Effective electron mass and minimum direct gap of crystals that contain nitrogen

The table gives calculated values of the effective electron mass and minimum direct gap for 9 crystals that contain nitrogen. The calculations were done in PySCF with WC. A separate method, PBEsol, was used to relax the crystal structures before these calculations were made. The column with the mean atomic mass follows from the formula alone and is not a calculated result.

```
crystal,structure,electron mass (mₑ),mean atomic mass (u),minimum direct gap (eV)
GaN,wurtzite,0.162,41.9,1.8
GaAl3N4,P-43m,0.487,25.8,3.3
Ga3AlN4,P-43m,0.203,36.5,2.3
AlIn3N4,P-43m,0.073,53.4,0.5
YAl3N4,P-43m,0.255,28.2,3.1
Sc3AlN4,P-43m,0.485,27.2,2.4
YAl2GaN4,P-42m,0.234,33.6,2.5
ScInN2,P-4m2,0.267,46.9,1.9
InBN2,P-4m2,0.164,38.4,0.8
```

There is a general tendency for the effective electron mass and the minimum direct gap to rise together, so a larger effective electron mass usually comes with a larger minimum direct gap. Sc3AlN4 and YAl3N4 go against this tendency. Sc3AlN4 has the larger effective electron mass of the two (0.485 mₑ against 0.255 mₑ), but its minimum direct gap (2.4 eV) is smaller than that of YAl3N4 (3.1 eV). The largest effective electron mass is found for GaAl3N4 and the smallest for AlIn3N4, with values of 0.487 mₑ and 0.073 mₑ.